The following table contains calculated values of volume per atom, density and band gap for 8 crystals of three elements. The calculations were carried out in SIESTA with optB88-vdW.

```
crystal   structure  volume per atom (Å³)  density (g/cm³)  band gap (eV)
AlBiS3          R3c                  22.2              5.0          1.342
Hf2GeN4          Pm                  15.5              7.4          1.189
Ge3SnS4          Pm                  23.1              4.2          1.044
BaLiAs        P-6m2                  27.3              4.5          0.762
AlGa2As3       P3m1                  24.1              4.5          0.313
Mn2FePd      P4/mmm                  13.1              8.6          0.000
PdPtGe2      Pmn2_1                  17.1             10.8          0.000
TaMoN2         Imm2                  10.6             11.9          0.000
```

As a rule, crystals with a larger volume per atom are seen to have a lower density, although there are exceptions. Not all crystals follow the trend, as BaLiAs and Ge3SnS4 show. The volume per atom is larger for BaLiAs (27.3 Å³ versus 23.1 Å³), but the density of BaLiAs, 4.5 g/cm³, is higher than that of Ge3SnS4, 4.2 g/cm³. For BaLiAs, each atom takes up more room than in Ge3SnS4, yet the density is higher. This is because the mean atomic mass of BaLiAs, 73.06 u, is greater than that of Ge3SnS4, 58.10 u. The smallest volume per atom in this set, 10.6 Å³, belongs to TaMoN2, and the largest volume per atom, 27.3 Å³, belongs to BaLiAs.